This table gathers calculated mean nearest-neighbour distance and surface energy for 21 films that contain silicon. The calculations were done in MACE 0.3.16 with MACE-MPA-0+D3(BJ).

\begin{tabular}{lrrrr}
\hline
crystal & crystal structure & film & mean nearest-neighbour distance (Å) & surface energy (J/m²) \\
\hline
SiPbO4(100) & Pmn2\_1 & 9.0 Å & 1.83 & 0.21 \\
CdAg2SiTe4(100) & I-42m & 6.3 Å & 2.62 & 0.42 \\
HfSiO4(10-10) & P6\_3mc & 5.1 Å & 1.70 & 0.42 \\
MgSiSb2(010) & Pna2\_1 & 13.5 Å & 2.62 & 0.59 \\
Mg4SiGe(101) & P4/mmm & 14.5 Å & 2.69 & 0.92 \\
TiSiO4(010) & Cmmm & 6.4 Å & 1.79 & 0.99 \\
In2Si2O7(110) & C2/m & 5.2 Å & 1.73 & 1.10 \\
Sc2Si2O7(110) & C2/m & 15.4 Å & 1.72 & 1.16 \\
ZrSiO4(001) & I4\_1/a & 10.5 Å & 1.74 & 1.20 \\
SiSnC2(10-10) & P6\_3mc & 11.6 Å & 1.94 & 1.33 \\
SiGeO4(010) & Cmmm & 12.3 Å & 1.81 & 1.38 \\
SiGe2Sn3C6(010) & Cm & 10.2 Å & 1.97 & 1.53 \\
ZrSiSe(101) & P4/nmm & 13.2 Å & 2.65 & 1.70 \\
SiGeN2O(010) & Cc & 11.2 Å & 1.69 & 1.94 \\
CoIrSi2(001) & P2\_1 & 4.6 Å & 2.36 & 2.33 \\
NiRuSi2(001) & P2\_1 & 9.1 Å & 2.36 & 2.41 \\
W2MoSi6(001) & C222 & 19.8 Å & 2.53 & 2.59 \\
MgSiN2(110) & I-42d & 4.9 Å & 1.77 & 2.66 \\
ZrPtSi(001) & Pnma & 3.8 Å & 2.55 & 2.71 \\
TiPtSi(010) & Pnma & 9.5 Å & 2.46 & 2.95 \\
Si3N4(0001) & P6\_3/m & 5.9 Å & 1.67 & 3.00 \\
\hline
\end{tabular}

Of the crystals in the table, Mg4SiGe(101) has the largest mean nearest-neighbour distance, at 2.69 Å, and Si3N4(0001) has the smallest mean nearest-neighbour distance, at 1.67 Å. Sorting by surface energy leaves the mean nearest-neighbour distance without a clear pattern.